## Results for crystals of space group P-6m2, minimum direct gap, lattice parameter a and formation energy

This table covers 10 crystals of space group P-6m2. For each, the minimum direct gap, lattice parameter a and formation energy were computed with PBEsol. ABINIT was used.

```
crystal    minimum direct gap (eV)  a (Å)  formation energy (eV/atom)
SiSn                           0.2   4.22                       0.135
ScInN2                         0.6   3.72                      -0.891
Mg3ZnSe4                       0.7   4.43                      -0.997
Mg3ZnS4                        1.6   4.22                      -1.209
Y5GaN6                         1.0   3.94                      -1.442
ScAlN2                         1.8   3.52                      -1.555
Sc5GaN6                        1.5   3.65                      -1.678
AlGaIn2O6                      2.1   3.29                      -2.057
MgZnO2                         2.0   3.47                      -2.066
Mg3ZnO4                        2.7   3.48                      -2.383
```

A tendency is seen between minimum direct gap and formation energy. Where the minimum direct gap is larger, the formation energy is mostly lower. Mg3ZnS4 is an exception. Its minimum direct gap is larger than that of Y5GaN6 (1.6 eV against 1.0 eV). Yet its formation energy, -1.209 eV/atom, is higher than that of Y5GaN6, -1.442 eV/atom. At the top of the range in minimum direct gap stands Mg3ZnO4, with 2.7 eV. At the bottom stands SiSn, with 0.2 eV.